We calculated the change in volume per atom, substitution energy and distance to the site's neighbours of 14 point defects in crystals that contain antimony with r2SCAN+rVV10 in VASP, and the table collects the results.

```
crystal      crystal structure                      defect  change in volume (%)  substitution energy (eV)  mean distance to neighbours (Å)
GeSb2Te3Se                  Pm   P-doped, cell of 28 atoms                −2.435                       1.2                           2.4826
Ge2Sb2Te5                P-3m1  Au-doped, cell of 36 atoms                −0.430                       0.2                           2.6588
GeBiSbTe4                  R3m   P-doped, cell of 28 atoms                −2.991                       1.1                           2.7140
SnSb2Te2Se2                R3m  In-doped, cell of 28 atoms                −1.348                      −0.1                           2.7538
GeSb2Te3S                  R3m  Ga-doped, cell of 28 atoms                −0.846                      −0.2                           2.7664
AlAgSb2Te5                P3m1  Zn-doped, cell of 36 atoms                 0.077                       0.1                           2.9175
Ge2Sb4Te7Se                 Pm  Br-doped, cell of 28 atoms                 0.314                      −0.1                           3.0490
PbSb2Te4                  R-3m  Br-doped, cell of 28 atoms                 0.204                      −0.1                           3.0619
GeSb4Te6S                P-3m1  Hg-doped, cell of 48 atoms                −1.128                       0.4                           3.0940
GeSb2Te4                   R3m  Bi-doped, cell of 28 atoms                 0.633                      −0.3                           3.1250
Li3Sb                 P6_3/mmc  Pb-doped, cell of 24 atoms                 3.600                       2.3                           3.1307
GeSb4Te7                 P-3m1  Bi-doped, cell of 48 atoms                 0.341                      −0.3                           3.1346
Sb2Te3                    R-3m  Bi-doped, cell of 35 atoms                 0.516                      −0.3                           3.1451
SnSb2Te4                  R-3m  Bi-doped, cell of 28 atoms                 0.355                       0.7                           3.1565
```

Comparing any two crystals, the one with the larger distance to the site's neighbours usually has the larger change in volume per atom too. Hg-doped GeSb4Te6S and Zn-doped AlAgSb2Te5 go against this tendency: Hg-doped GeSb4Te6S has the larger distance to the site's neighbours (3.0940 Å against 2.9175 Å), yet its change in volume per atom, −1.128 %, is smaller than that of Zn-doped AlAgSb2Te5, 0.077 %. Although the distance to the site's neighbours of Pb-doped Li3Sb (3.1307 Å) is close to that of Bi-doped GeSb4Te7 (3.1346 Å), their changes in volume per atom differ clearly: 3.600 % against 0.341 %. Of all entries, Bi-doped SnSb2Te4 has the largest distance to the site's neighbours (3.1565 Å) and P-doped GeSb2Te3Se has the smallest (2.4826 Å). A mean distance to the site's neighbours of 2.7618 Å holds for the 3 crystals that contain selenium, against 2.9913 Å for the rest. The defects considered are neutral. Atoms removed or added are exchanged with the pure elements.